PET-OMAD-S calculations in UPET 0.3.1 give the shear modulus, elastic constant C13, density and elastic constant C12 of the 15 crystals that contain gold listed here.

```json
[
  {"crystal": "MgZnAu6", "structure": "P4/mmm", "shear modulus (GPa)": 26.25, "C13 (GPa)": 125, "density (g/cm³)": 16.039, "C12 (GPa)": 125.40},
  {"crystal": "Ag9Au5", "structure": "P3m1", "shear modulus (GPa)": 37.47, "C13 (GPa)": 97, "density (g/cm³)": 13.858, "C12 (GPa)": 111.30},
  {"crystal": "Cu4Ag2AuSn", "structure": "P3m1", "shear modulus (GPa)": 27.74, "C13 (GPa)": 88, "density (g/cm³)": 10.655, "C12 (GPa)": 108.37},
  {"crystal": "Cu2AgAu", "structure": "P4/mmm", "shear modulus (GPa)": 40.07, "C13 (GPa)": 134, "density (g/cm³)": 12.734, "C12 (GPa)": 106.03},
  {"crystal": "Au2Sn", "structure": "I4/mmm", "shear modulus (GPa)": 16.17, "C13 (GPa)": 100, "density (g/cm³)": 14.697, "C12 (GPa)": 97.53},
  {"crystal": "AlAgAu", "structure": "R3m", "shear modulus (GPa)": 24.12, "C13 (GPa)": 100, "density (g/cm³)": 11.175, "C12 (GPa)": 88.18},
  {"crystal": "InAu", "structure": "NiAs type", "shear modulus (GPa)": 16.13, "C13 (GPa)": 68, "density (g/cm³)": 11.784, "C12 (GPa)": 77.19},
  {"crystal": "CaHfAu2Sn4", "structure": "P4/mmm", "shear modulus (GPa)": 25.50, "C13 (GPa)": 55, "density (g/cm³)": 10.450, "C12 (GPa)": 73.83},
  {"crystal": "SrAuGe3", "structure": "I4mm", "shear modulus (GPa)": 23.39, "C13 (GPa)": 55, "density (g/cm³)": 7.863, "C12 (GPa)": 60.94},
  {"crystal": "In3Au2Sn", "structure": "R3m", "shear modulus (GPa)": 12.15, "C13 (GPa)": 60, "density (g/cm³)": 10.037, "C12 (GPa)": 59.67},
  {"crystal": "YAuO2", "structure": "P6_3/mmc", "shear modulus (GPa)": 53.02, "C13 (GPa)": 96, "density (g/cm³)": 8.175, "C12 (GPa)": 51.94},
  {"crystal": "AuPd2Te6", "structure": "P-31m", "shear modulus (GPa)": 29.90, "C13 (GPa)": 58, "density (g/cm³)": 8.928, "C12 (GPa)": 50.25},
  {"crystal": "RbAuTe", "structure": "P6_3/mmc", "shear modulus (GPa)": 15.85, "C13 (GPa)": 12, "density (g/cm³)": 6.872, "C12 (GPa)": 42.44},
  {"crystal": "Ga3In2AuBi6", "structure": "P3m1", "shear modulus (GPa)": 10.02, "C13 (GPa)": 32, "density (g/cm³)": 7.766, "C12 (GPa)": 28.66},
  {"crystal": "KAuF4", "structure": "I4/mcm", "shear modulus (GPa)": 9.75, "C13 (GPa)": 18, "density (g/cm³)": 5.010, "C12 (GPa)": 16.40}
]
```

Of all entries, MgZnAu6 has the highest density (16.039 g/cm³) and KAuF4 the lowest (5.010 g/cm³). A higher density tends to go with a higher elastic constant C12. Au2Sn and Cu4Ag2AuSn run against this: Au2Sn has the higher density (14.697 g/cm³ against 10.655 g/cm³), yet its elastic constant C12 is lower (97.53 GPa against 108.37 GPa).